We calculated the distance to the site's neighbours and maximum gap near the Fermi level of 8 point defects in crystals that contain carbon with r2SCAN+rVV10 in the unnamed code. The results are collected in the table below.

```
crystal  crystal structure                      defect  mean distance to neighbours (Å)  max. gap near the Fermi level (eV)
KCSN                  Pbcm   P-doped, cell of 32 atoms                           1.5873                               3.031
MnCN2                 R-3m  As-doped, cell of 32 atoms                           1.7143                               1.362
C                        –             3.12% Li, sheet                           2.0692                               0.427
KSrCO3F              P-6m2   P-doped, cell of 42 atoms                           1.7619                               2.057
RbCOF3              P2_1/c   N-doped, cell of 24 atoms                           1.3033                               3.696
Si3PbC4               P3m1  Ga-doped, cell of 32 atoms                           2.0012                               0.608
Sc4C3                I-43d  In-doped, cell of 28 atoms                           2.2803                               0.591
SrC2                I4/mmm  Ba-doped, cell of 24 atoms                           3.0010                               1.902
```

Ba-doped SrC2 has the largest distance to the site's neighbours, 3.0010 Å. N-doped RbCOF3 has the smallest, 1.3033 Å. The table shows a tendency for the maximum gap near the Fermi level to decrease as the distance to the site's neighbours increases. Some crystals do not fit this tendency. Compare Ba-doped SrC2 and C with 3.12% Li. Ba-doped SrC2 has the larger distance to the site's neighbours, 3.0010 Å against 2.0692 Å. Its maximum gap near the Fermi level, however, is larger: 1.902 eV against 0.427 eV.